### Table of calculated maximum zone-centre phonon frequency without LO shift, elastic constant C13, elastic constant C33 and elastic constant C44: crystals that contain boron

Calculations with LDA in CP2K 2026.2 were carried out for 11 crystals that contain boron. The resulting maximum zone-centre phonon frequency without LO shift, elastic constant C13, elastic constant C33 and elastic constant C44 are summarized in the table.

| crystal | structure | max. phonon at Γ, no LO shift (cm⁻¹) | C13 (GPa) | C33 (GPa) | C44 (GPa) |
|---|---|---|---|---|---|
| B2PN | R3m | 1009.6 | 77.5 | 633.3 | 190.48 |
| GaBP2 | R3m | 736.8 | 52.9 | 293.9 | 76.27 |
| InBAsN | P3m1 | 927.5 | 50.4 | 337.9 | 44.10 |
| InBSb2 | P-4m2 | 506.2 | 49.9 | 117.4 | 40.86 |
| InBAsP | R3m | 727.0 | 49.6 | 227.2 | 45.74 |
| InBAsP | P3m1 | 705.5 | 45.4 | 247.3 | 41.22 |
| In2BSb3 | I-4m2 | 465.9 | 44.3 | 94.5 | 32.81 |
| AlBAs2 | R3m | 643.6 | 43.5 | 237.7 | 55.83 |
| ScBSe3 | I-4m2 | 607.9 | 36.0 | 171.7 | 28.30 |
| B2Te5 | I4/m | 633.6 | 13.6 | 123.8 | 23.08 |
| AlBSbN | P-6m2 | 946.6 | 8.1 | 33.1 | 6.36 |

The highest elastic constant C44 in the table is found for B2PN (190.48 GPa), and the lowest elastic constant C44 for AlBSbN (6.36 GPa). A broad positive relation between elastic constant C33 and elastic constant C44 is seen: the crystals with a higher elastic constant C33 mostly show a higher elastic constant C44. Counter to the trend, InBAsN shows an elastic constant C44 of 44.10 GPa, which is lower than the 55.83 GPa found for AlBAs2, even though InBAsN has the higher elastic constant C33 (337.9 GPa against 237.7 GPa). When the table is divided into the 4 crystals that contain phosphorus and the others, mean elastic constants C44 of 88.43 GPa and 33.05 GPa are found, respectively.